### Calculated transverse speed of sound, density and Young's modulus for crystals of space group Amm2

The table below lists the transverse speed of sound, density and Young's modulus of 16 crystals of space group Amm2, all calculated with PET-OMat-S in UPET.

\begin{tabular}{lrrr}
\hline
crystal & transverse speed of sound (km/s) & density (g/cm³) & Young's modulus (GPa) \\
\hline
NbMnB2 & 4.88 & 6.94 & 402 \\
TaW2MoC4 & 4.11 & 13.37 & 555 \\
Ta2W3CN4 & 3.53 & 15.30 & 486 \\
ZrWSi2Ge2 & 3.37 & 8.29 & 230 \\
ZrHf2MoO8 & 3.31 & 8.43 & 236 \\
Zr2VW3Si3 & 3.12 & 9.98 & 251 \\
Ni3PdIr2Si3 & 2.64 & 11.06 & 206 \\
Hf3NbO8 & 2.63 & 9.38 & 172 \\
Al3NiCuPt & 2.48 & 8.24 & 136 \\
Ca2CuGe & 2.35 & 3.60 & 51 \\
ZnCdCu4Ge2Se8 & 2.12 & 5.40 & 64 \\
Zn2CdNiO4 & 1.92 & 5.43 & 57 \\
Hf2NiCu & 1.81 & 11.95 & 108 \\
In2NiCu2Ag3 & 1.70 & 9.34 & 74 \\
LaNbCoAu & 1.60 & 9.53 & 68 \\
InAgSe2 & 1.45 & 5.39 & 31 \\
\hline
\end{tabular}

The density is highest for Ta2W3CN4, at 15.30 g/cm³, and lowest for Ca2CuGe, at 3.60 g/cm³. On the whole, a higher Young's modulus goes along with a higher density in this set. The trend breaks for NbMnB2 relative to Hf2NiCu, where a higher Young's modulus (402 GPa rather than 108 GPa) comes with a density that is lower, namely 6.94 g/cm³ rather than 11.95 g/cm³. The 4 crystals that contain tungsten have a mean density of 11.73 g/cm³, against 7.89 g/cm³ for the rest.